Using VASP with LDA, we computed the mean nearest-neighbour distance and formation energy of 8 crystals that contain tungsten. The table summarizes the results.

```json
[
  {"crystal": "Cu4WO4 (I4/mmm)", "mean nearest-neighbour distance (Å)": 1.9999, "formation energy (eV/atom)": -0.989},
  {"crystal": "ZrWN (Cm)", "mean nearest-neighbour distance (Å)": 2.1072, "formation energy (eV/atom)": -1.055},
  {"crystal": "Ti3WN4 (P-3m1)", "mean nearest-neighbour distance (Å)": 2.1152, "formation energy (eV/atom)": -1.599},
  {"crystal": "Sr2NbWO6 (P4/m)", "mean nearest-neighbour distance (Å)": 2.1224, "formation energy (eV/atom)": -3.055},
  {"crystal": "WMo3N4 (P3m1)", "mean nearest-neighbour distance (Å)": 2.1380, "formation energy (eV/atom)": -0.795},
  {"crystal": "NbAlWC (P-6m2)", "mean nearest-neighbour distance (Å)": 2.2915, "formation energy (eV/atom)": -0.300},
  {"crystal": "MgWS4 (P2/c)", "mean nearest-neighbour distance (Å)": 2.3103, "formation energy (eV/atom)": -0.756},
  {"crystal": "CoW3 (Fm-3m)", "mean nearest-neighbour distance (Å)": 2.6456, "formation energy (eV/atom)": 0.239}
]
```

On the whole, entries whose mean nearest-neighbour distance is larger also show a higher formation energy. Sr2NbWO6 runs against this trend: its mean nearest-neighbour distance is larger than that of Cu4WO4 (2.1224 Å against 1.9999 Å), yet its formation energy, at −3.055 eV/atom, is lower than the −0.989 eV/atom of Cu4WO4.

With almost equal mean nearest-neighbour distances, 2.1072 Å for ZrWN and 2.1224 Å for Sr2NbWO6, the two still differ clearly in formation energy: −1.055 eV/atom against −3.055 eV/atom. In this set, the mean nearest-neighbour distance is largest for CoW3 (2.6456 Å) and smallest for Cu4WO4 (1.9999 Å).